### Density and formation energy for a set of crystals that contain palladium

I calculated density and formation energy for 6 crystals that contain palladium with r2SCAN, using VASP. The results are collected in the table below. The mean atomic mass is not a result of the calculations. It follows directly from the formula.

\begin{tabular}{lrrr}
\hline
crystal & density (g/cm³) & formation energy (eV/atom) & mean atomic mass (u) \\
\hline
Ag3Pd3Sn2 (Pmm2) & 10.584 & -0.22 & 110 \\
ZnCu2Pd (Heusler) & 9.616 & -0.18 & 75 \\
Pd3PtSi3Ge (Cc) & 9.160 & -0.53 & 84 \\
Pd4Si3Ge2 (Amm2) & 7.652 & -0.13 & 73 \\
Co2PdRu2Si10 (R3m) & 5.575 & -0.31 & 47 \\
K2PdF6 (Fm-3m) & 3.615 & -2.34 & 33 \\
\hline
\end{tabular}

The largest value of density in this set, 10.584 g/cm³, is that of Ag3Pd3Sn2. The smallest, 3.615 g/cm³, is that of K2PdF6. Crystals with a higher density mostly have a higher mean atomic mass as well. ZnCu2Pd and Pd3PtSi3Ge are an exception. ZnCu2Pd has the higher density (9.616 g/cm³ against 9.160 g/cm³). Yet its mean atomic mass is lower, at 75 u against 84 u. Although the atoms of Pd3PtSi3Ge are heavier than those of ZnCu2Pd, Pd3PtSi3Ge is the less dense of the two. This follows from the volume per atom, which is 15.210 Å³ for Pd3PtSi3Ge and 12.904 Å³ for ZnCu2Pd. Since density is mean atomic mass over that volume, the extra room outweighs the extra mass.